Below are formation energy and band gap on the k-point mesh of 18 crystals of space group P2_1/c that contain oxygen. The values come from PBE+U calculations run in VASP. A gap below 0.1 eV counts as zero.

| crystal | formation energy (eV/atom) | gap on the k-point mesh (eV) |
|---|---|---|
| Y2MgCrO6 | -3.26 | 1.1 |
| Pr2MnNiO6 | -2.78 | 1.7 |
| Sm2MnRhO6 | -2.76 | 0.5 |
| MgFe3O2F6 | -2.65 | 2.2 |
| Gd2ZnIrO6 | -2.61 | 0.0 |
| Nd2NiPtO6 | -2.51 | 1.9 |
| Mg2V2CdO8 | -2.50 | 3.4 |
| Ti2NiAs2O10 | -2.36 | 3.0 |
| VSO3F | -2.22 | 1.8 |
| Rb2K2V2O5 | -1.97 | 1.2 |
| V2NiAs2O8 | -1.83 | 0.8 |
| K6Mn2O7 | -1.77 | 1.3 |
| Zn2FeAs2O8 | -1.76 | 1.6 |
| Cs2Li4Fe2O5 | -1.69 | 2.4 |
| MnTe2O6 | -1.62 | 1.7 |
| NiTeO3F | -1.56 | 0.0 |
| CoAgAsO4 | -1.35 | 1.2 |
| MnCuSe2O6 | -1.33 | 0.2 |

At the top of the formation energy range is MnCuSe2O6 with -1.33 eV/atom. At the bottom is Y2MgCrO6 with -3.26 eV/atom. In this set, formation energy does not follow band gap on the k-point mesh in any clear way. Averaged over the 3 crystals that contain magnesium, formation energy is -2.80 eV/atom. Over the remaining crystals it is -2.01 eV/atom.